Crystals that contain oxygen: band gaps

We calculated the band gaps of 6 crystals that contain oxygen with MN15-L, using VASP 6.6.1, and collected the results in the table. The crystal structures were relaxed beforehand with another method, HSE06. The mean atomic mass column needs no calculation of the crystal. The formula fixes it.

```
crystal            band gap (eV)  mean atomic mass (u)
Al2O3 (R-3c)                 7.5                  20.4
Ta2O5 (C2/m)                 4.0                  63.1
AlCuO2 (P6_3/mmc)            2.2                  30.6
CdPbO3 (R-3)                 0.5                  73.5
MgO2 (Pa-3)                  5.6                  18.8
La2NiO4 (I4/mmm)             0.7                  57.2
```

There is a clear tendency in the table. Crystals whose mean atomic mass is higher usually have a band gap that is smaller. An exception is Al2O3: its mean atomic mass is higher than that of MgO2 (20.4 u against 18.8 u), yet its band gap is larger (7.5 eV against 5.6 eV). Among these crystals, CdPbO3 has the smallest band gap (0.5 eV) and Al2O3 the largest (7.5 eV).